Band gaps in a set of crystals that contain oxygen

The table below lists the band gaps of 16 crystals that contain oxygen, calculated with LDA in ABINIT. Prior to these calculations, the structures had been relaxed with r2SCAN. Mean atomic masses are also listed. They follow from the formula of each crystal rather than from the calculations.

```
crystal                    mean atomic mass (u)  band gap (eV)
HfTiO4 (I4_1md)                              48            2.3
Ta3MoO6 (R3)                                 73            0.0
Sr3ZrSn2O9 (Cmmm)                            49            2.5
SnPbO3 (R-3)                                 75            3.1
CdO (rock salt)                              64            0.0
InAgW2O8 (P2/c)                              60            2.0
TaNbO5 (P2/m)                                51            1.8
Sr2ZrSnO6 (Fm-3m)                            48            4.0
CuO (rock salt)                              40            0.0
CoO (rock salt)                              37            0.0
SnO2 (rutile)                                50            0.9
Ta2O5 (C2/m)                                 63            3.1
TaNbW2O8 (Cmm2)                              64            0.0
HfPbO3 (cubic perovskite)                    87            2.4
SrO (rock salt)                              52            3.2
TiSnO4 (I4_1md)                              38            1.6
```

Taken as a group, the 3 crystals that contain strontium have a mean band gap of 3.2 eV, against 1.3 eV for the rest of the table. Knowledge of the band gap of a crystal in this table gives little indication of its mean atomic mass.